The table lists the band gap and effective electron mass of 6 crystals that contain tin, which we calculate with r2SCAN in GPAW. Before these calculations, we relax the crystal structures with rev-vdW-DF2.

| crystal | band gap (eV) | electron mass (mₑ) |
|---|---|---|
| GeSnTeSe (Pmc2_1) | 0.5 | 0.2 |
| SnSe (Cmcm) | 0.4 | 0.2 |
| Sn2Pb2Se3S (Pm) | 0.6 | 0.2 |
| SnPbI4 (P2/m) | 2.2 | 0.3 |
| SnPbCl4 (P2/m) | 2.5 | 0.6 |
| CdGeSn2O4 (Cm) | 0.7 | 0.9 |

Among the crystals, SnPbCl4 reaches the largest band gap with 2.5 eV, while SnSe shows the smallest band gap with 0.4 eV. In most cases a larger effective electron mass comes with a larger band gap. A case that does not fit is the comparison of CdGeSn2O4 (effective electron mass 0.9 mₑ, band gap 0.7 eV) with SnPbI4 (effective electron mass 0.3 mₑ, band gap 2.2 eV), where the larger effective electron mass is accompanied by a smaller band gap. The mean band gap is 0.5 eV among the 3 crystals that contain selenium and 1.8 eV among the others. These results say nothing about whether all the crystals can be made. Some of them have never left the page.